Calculated with PBE in CP2K: volume per atom, Fermi velocity and minimum optical phonon frequency for 12 crystals that contain silver.

```
crystal	volume per atom (Å³)	mean Fermi velocity (×10⁵ m/s)	min. optical phonon at Γ (cm⁻¹)
AgAu (P4/mmm)	17.7	11.96	92
CuAgO (half-Heusler)	14.0	1.24	-233
ZnAg3 (Cmmm)	17.1	10.63	-44
GaAgSi (half-Heusler)	19.1	9.38	110
Ag2Bi (P6/mmm)	23.1	8.38	18
Zr2Ag (I4/mmm)	21.6	4.06	113
AgAuO (half-Heusler)	16.4	1.41	-270
Hf2Ag (I4/mmm)	20.8	4.54	105
TiAl2Ag (P4/mmm)	16.3	4.53	143
Ta3Ag (Cu3Au type)	17.9	3.59	110
TaAgIrMo (Pmm2)	16.1	3.37	77
Ag2Pb (antifluorite)	25.9	10.03	75
```

Sorting by volume per atom gives no clear trend in minimum optical phonon frequency. Volume per atom is almost the same for AgAuO and TaAgIrMo, 16.4 Å³ and 16.1 Å³, while minimum optical phonon frequency differs clearly: -270 cm⁻¹ against 77 cm⁻¹. Minimum optical phonon frequency spans from -270 cm⁻¹ for AgAuO to 143 cm⁻¹ for TiAl2Ag.

Negative frequencies in the table stand for imaginary modes, so the structure is not stable in this form.